**Calculated volume per atom and density of crystals of two elements**

For 14 crystals of two elements, the volume per atom and density were computed with PBEsol+SOC using VASP, and the results are collected in the following table. No calculation is involved in the mean atomic mass, which is determined by the formula.

```
crystal             volume per atom (Å³)  density (g/cm³)  mean atomic mass (u)
TiPt3 (Cu3Au type)                  14.8             17.8                 158.3
SnTe (rock salt)                    31.1              6.6                 123.2
TiOs (CsCl type)                    14.4             13.7                 119.0
AgI (wurtzite)                      33.5              5.8                 117.4
PbO (Pbcm)                          19.2              9.6                 111.6
BaS (rock salt)                     32.2              4.4                  84.7
MgTe (wurtzite)                     33.4              3.8                  76.0
TiRh (P4/mmm)                       14.4              8.7                  75.4
NaI (rock salt)                     32.8              3.8                  74.9
ScGa3 (Cu3Au type)                  16.6              6.4                  63.5
KBr (rock salt)                     35.1              2.8                  59.5
MoS2 (R3m)                          17.9              4.9                  53.4
SrO (rock salt)                     16.9              5.1                  51.8
AlAs (zinc blende)                  22.9              3.7                  51.0
```

- Averaged over the 3 crystals that contain titanium, the volume per atom is 14.5 Å³. For the remaining crystals the mean is 26.5 Å³.
- An inverse relation between density and volume per atom is observed: a higher density mostly goes with a smaller volume per atom.
- A counterexample is AgI, whose density (5.8 g/cm³) is higher than that of AlAs (3.7 g/cm³) but whose volume per atom (33.5 Å³) is larger than the value for AlAs (22.9 Å³).
- Although AgI has the larger volume per atom, it is the denser of the two, because its atoms are heavier on average: 117.4 u against 51.0 u for AlAs.